This entry gives the calculated mean nearest-neighbour distance and minimum direct gap for 17 crystals that contain oxygen, obtained with LDA in ABINIT.

```
crystal,structure,mean nearest-neighbour distance (Å),minimum direct gap (eV)
BaO,NiAs type,2.69,2.33
Sr3CdO4,Pm-3m,2.48,0.71
PbZrO3,cubic perovskite,2.22,2.37
Ba2CdWO6,Fm-3m,2.14,3.35
SrTi2PbO6,Fm-3m,2.09,1.98
SnO2,P6_3mc,2.09,1.66
HgPbO2,R-3m,2.08,1.61
InAgO2,P6_3/mmc,2.06,1.18
CaSnO3,Amm2,2.05,2.42
ZrTiGe2O6,P4mm,1.96,2.37
ZrTiGe2O6,I4mm,1.93,2.48
Li2TeO3,Cc,1.91,3.03
TiO2,P3_221,1.79,3.60
BeO,wurtzite,1.63,8.04
TiSi2O6,C222,1.62,4.41
SiO2,P6_222,1.60,5.78
BPO4,P3_121,1.46,7.55
```

Of all entries, BaO has the largest mean nearest-neighbour distance (2.69 Å) and BPO4 the smallest mean nearest-neighbour distance (1.46 Å). The minimum direct gap and the mean nearest-neighbour distance mostly run in opposite directions: a larger minimum direct gap usually comes with a smaller mean nearest-neighbour distance. PbZrO3 runs against this trend. Its minimum direct gap is larger than that of InAgO2 (2.37 eV against 1.18 eV), yet its mean nearest-neighbour distance is larger (2.22 Å against 2.06 Å). With minimum direct gaps of 2.33 eV and 2.37 eV, BaO and ZrTiGe2O6 (P4mm) are close in minimum direct gap. Their mean nearest-neighbour distances, 2.69 Å and 1.96 Å, are not.